The table lists band gap and effective hole mass for 10 crystals that contain aluminium. All values were calculated with r2SCAN in VASP 6.6.1.

```
crystal,structure,band gap (eV),hole mass (mₑ)
AlIn3Sb4,Pm,0.45,0.08
AlGa4Sb5,Imm2,0.66,0.09
AlIn4As3P2,R3m,0.61,0.13
AlGaIn4N6,P3,0.80,0.31
TaAlSn2O6,Fm-3m,2.24,0.39
MgZrAlIr,F-43m,1.15,0.60
AlCdNO,Pmc2_1,1.15,1.07
BaTiAl2O6,I-42m,1.78,1.19
AlCd2AgS4,I-42m,1.78,1.33
NbAlO4,P2_1/c,1.97,1.58
```

The band gap of TaAlSn2O6 is the largest here, at 2.24 eV. That of AlIn3Sb4 is the smallest, at 0.45 eV. Band gap and effective hole mass go together, as a rule. A larger band gap mostly comes with a larger effective hole mass. TaAlSn2O6 and BaTiAl2O6 go against this. TaAlSn2O6 has the larger band gap (2.24 eV against 1.78 eV) but the smaller effective hole mass (0.39 mₑ against 1.19 mₑ). The mean band gap is 0.62 eV for the 3 crystals that contain indium, and 1.53 eV for the rest.